This table contains 13 crystals of two elements. Their minimum direct gaps were computed in Elk 10.4.9 with PBE+SOC. The crystal structures had been relaxed with PBEsol before these calculations were made. The mean atomic mass is included for reference and follows from the formula rather than from the calculations.

```
crystal             mean atomic mass (u)  minimum direct gap (eV)
MgO (rock salt)                     20.2                      4.7
MgF2 (fluorite)                     20.8                      7.1
ZnS (zinc blende)                   48.7                      2.2
WO3 (ReO3 type)                     58.0                      1.4
SrS (rock salt)                     59.8                      2.9
CaBr2 (fluorite)                    66.6                      3.8
ZnSe (zinc blende)                  72.2                      1.2
ZnSe (wurtzite)                     72.2                      1.3
CdS (rock salt)                     72.2                      1.9
RbBr (rock salt)                    82.7                      4.2
PbCl2 (fluorite)                    92.7                      3.8
RbI (rock salt)                    106.2                      3.6
PbBr2 (fluorite)                   122.3                      2.8
```

For MgF2 a minimum direct gap of 7.1 eV was obtained, the largest in the set, and for ZnSe (zinc blende) one of 1.2 eV, the smallest. Across these crystals, the mean atomic mass gives no clear indication of the minimum direct gap. The 3 crystals that contain zinc have a mean minimum direct gap of 1.6 eV. For the others, the mean is 3.6 eV.